### Density and mean nearest-neighbour distance of crystals of space group P4/nmm

In this section I turn to 11 crystals of space group P4/nmm. Their density and mean nearest-neighbour distance, as listed below, come from calculations with PET-OMat-S that I carried out in UPET. The mean atomic mass in the table is not a result of the calculations. It follows directly from the chemical formula.

```
crystal,density (g/cm³),mean nearest-neighbour distance (Å),mean atomic mass (u)
ErS2,6.6,2.773,77
ScAgC2,5.7,1.816,44
AlAgPtRu,11.8,2.686,108
TiGe,6.0,2.598,60
Hf2Sb,11.9,2.910,160
NiPt,15.9,2.537,127
TiMo,7.3,2.719,72
LaTeCl,5.8,3.124,101
FeMo,9.2,2.576,76
CoAg2Sn,9.6,2.727,98
BaZrN2,5.7,2.258,64
```

On the whole, crystals with a higher density also have a higher mean atomic mass, although the rule is not without exceptions. Consider TiMo and LaTeCl. The density is 7.3 g/cm³ for TiMo and 5.8 g/cm³ for LaTeCl, so TiMo has the higher density. Its mean atomic mass, however, is lower: 72 u, as against 101 u. One might expect LaTeCl, with its heavier atoms, to be denser than TiMo. It is not, because each atom in LaTeCl occupies 28.798 Å³, compared with 16.256 Å³ in TiMo, and this extra volume more than offsets the extra mass. Similar densities do not imply similar mean atomic masses, as ScAgC2 and LaTeCl show: 5.7 g/cm³ and 5.8 g/cm³ in density, but 44 u and 101 u in mean atomic mass.